Listed below are 9 crystals that contain chlorine together with their band gaps. These quantities were computed with PBEsol, and the calculations were run in CP2K. The crystal structures used in these calculations had previously been relaxed with r2SCAN. Unlike the other quantities, the mean atomic mass is determined by the formula alone and was not calculated.

| crystal | band gap (eV) | mean atomic mass (u) |
|---|---|---|
| Ca2CuCl2O2 (I4/mmm) | 0.000 | 35.2 |
| RbK2Cl3 (Immm) | 4.888 | 45.0 |
| Sr2CuCl2O2 (I4/mmm) | 0.000 | 48.8 |
| CsCu2Cl3 (Cmcm) | 1.649 | 61.1 |
| Rb2AgSbCl6 (Fm-3m) | 1.119 | 61.3 |
| Cs2InAgCl6 (Fm-3m) | 0.782 | 70.1 |
| Cs2SnBr3Cl3 (R-3m) | 1.777 | 81.2 |
| CsSnIBrCl (P4/mmm) | 0.167 | 98.8 |
| Rb2Au2I3Cl3 (P1) | 0.374 | 105.2 |

The band gap does not follow the mean atomic mass in any recognizable way across the crystals listed. A comparison of averages gives a mean band gap of 2.127 eV for the 3 crystals that contain rubidium, against 0.729 eV for all other entries.